Calculated volume per atom and density for crystals of space group P-4m2

In this exercise we look at 19 crystals of space group P-4m2. Their volume per atom and density were calculated with PBE, using VASP, and are listed in the table. Mean atomic masses come straight from the formula, not from the calculations.

```
crystal        volume per atom (Å³)  mean atomic mass (u)  density (g/cm³)
Na2InCuP2                      20.3                    48              3.9
TaW7                           16.6                   183             18.3
Zn4TeSeS2                      23.2                    67              4.8
Mn2TeSe                        29.0                    79              4.5
Zn2HgSn3P6                     24.2                    73              5.0
Ba3Sr3Pb2O2                    31.4                   112              5.9
Lu2TaNbSi4O16                  11.0                    41              6.2
NbAlO4                         10.1                    31              5.1
La2MoSbTe2                     29.4                   125              7.1
Ba3La2Bi3                      41.7                   165              6.6
Zr2NbSiO8                      10.9                    36              5.5
B2SbN                          12.1                    39              5.4
LaY3Al8                        20.9                    52              4.1
AlGaInSb3                      32.2                    96              5.0
TiGeO4                         10.3                    31              5.0
Zn2SO                          15.9                    45              4.7
Hg4Te3S                        34.2                   152              7.4
In6Sb5N                        32.2                   109              5.6
V3C2F                          10.4                    33              5.2
```

For the volume per atom, the extremes are Ba3La2Bi3 at 41.7 Å³ and NbAlO4 at 10.1 Å³. In most cases, a crystal with a higher mean atomic mass also has a larger volume per atom.

Compare TaW7 with AlGaInSb3. The mean atomic mass of TaW7 is higher (183 u against 96 u), while its volume per atom is smaller (16.6 Å³ against 32.2 Å³). For the 3 crystals that contain niobium, the volume per atom averages 10.7 Å³. The other crystals average 24.0 Å³.

Keep in mind that volumes from PBE are usually slightly too large, so the densities are slightly too low.